# Crystals of four elements and their minimum direct gap and effective hole mass

Listed here are 7 crystals of four elements with their minimum direct gap and effective hole mass. All values were calculated with PBE in SIESTA. Geometries come from an earlier relaxation with LDA.

| crystal | structure | minimum direct gap (eV) | hole mass (mₑ) |
|---|---|---|---|
| AlIn4As2P3 | R3m | 0.76 | 0.143 |
| AlGa4As3P2 | R3m | 1.20 | 0.179 |
| Zn5CdHg2Te8 | Pm | 0.83 | 0.182 |
| ScAl2GaN4 | P3m1 | 3.03 | 0.909 |
| LuYTa2O8 | P2 | 4.39 | 1.808 |
| LaLuSc2O6 | P-3m1 | 3.13 | 2.048 |
| ZrTi2GeO8 | Cm | 2.70 | 2.378 |

Where the effective hole mass is larger, the minimum direct gap is in most cases larger too. One case against the tendency: ZrTi2GeO8, with a larger effective hole mass than LuYTa2O8 (2.378 mₑ against 1.808 mₑ), has a minimum direct gap of 2.70 eV, which is smaller than the 4.39 eV of LuYTa2O8. At 2.378 mₑ, the effective hole mass of ZrTi2GeO8 is the largest in the table, while AlIn4As2P3 has the smallest, 0.143 mₑ. Split by whether they contain oxygen, the crystals give mean values of effective hole mass of 2.078 mₑ for the 3 that do and 0.353 mₑ for those that do not.